**Calculated surface energy and mean nearest-neighbour distance of films with (100) faces that contain silicon**

Table 1 gives calculated values of surface energy and mean nearest-neighbour distance for 15 films with (100) faces that contain silicon. The calculations used SevenNet-l3i5 and were run in SevenNet 0.13.0.

<table>
<tr><th>crystal</th><th>crystal structure</th><th>film</th><th>surface energy (J/m²)</th><th>mean nearest-neighbour distance (Å)</th></tr>
<tr><td>MgSiO3(100)</td><td>C2/m</td><td>5.2 Å</td><td>0.87</td><td>1.78</td></tr>
<tr><td>MgSiN2(100)</td><td>Pna2_1</td><td>10.6 Å</td><td>1.90</td><td>1.79</td></tr>
<tr><td>TiSiO4(100)</td><td>Pmn2_1</td><td>4.2 Å</td><td>1.65</td><td>1.71</td></tr>
<tr><td>NiPdSi2(100)</td><td>Pmn2_1</td><td>5.1 Å</td><td>1.42</td><td>2.30</td></tr>
<tr><td>NiSi2(100)</td><td>I4/mcm</td><td>11.0 Å</td><td>0.98</td><td>2.36</td></tr>
<tr><td>Si3GeC2(100)</td><td>Imm2</td><td>7.8 Å</td><td>1.08</td><td>1.96</td></tr>
<tr><td>ZrNiSi2(100)</td><td>Pmn2_1</td><td>9.7 Å</td><td>1.33</td><td>2.44</td></tr>
<tr><td>WMoSi4(100)</td><td>Cmmm</td><td>9.0 Å</td><td>1.56</td><td>2.53</td></tr>
<tr><td>TiSi(100)</td><td>Cmmm</td><td>10.8 Å</td><td>1.41</td><td>2.63</td></tr>
<tr><td>HfTiSi2Ge2(100)</td><td>C2</td><td>4.4 Å</td><td>1.23</td><td>2.55</td></tr>
<tr><td>Pt2SiGe(100)</td><td>Pmma</td><td>4.9 Å</td><td>0.66</td><td>2.53</td></tr>
<tr><td>ZrNi2Si2(100)</td><td>I4/mmm</td><td>11.2 Å</td><td>1.70</td><td>2.37</td></tr>
<tr><td>TiPtSi2(100)</td><td>Pmn2_1</td><td>8.1 Å</td><td>0.96</td><td>2.45</td></tr>
<tr><td>Co2NiSi6(100)</td><td>I4/mmm</td><td>7.5 Å</td><td>1.49</td><td>2.31</td></tr>
<tr><td>ZrTiSi2(100)</td><td>Pmn2_1</td><td>7.5 Å</td><td>1.81</td><td>2.54</td></tr>
</table>

The table shows no clear relation between the surface energy and the mean nearest-neighbour distance. Across the table, the surface energy is highest for MgSiN2(100) and lowest for Pt2SiGe(100). The two values are 1.90 J/m² and 0.66 J/m². Crystals that contain germanium number 3 in this table. Their mean surface energy is 0.99 J/m², compared with 1.42 J/m² for the others.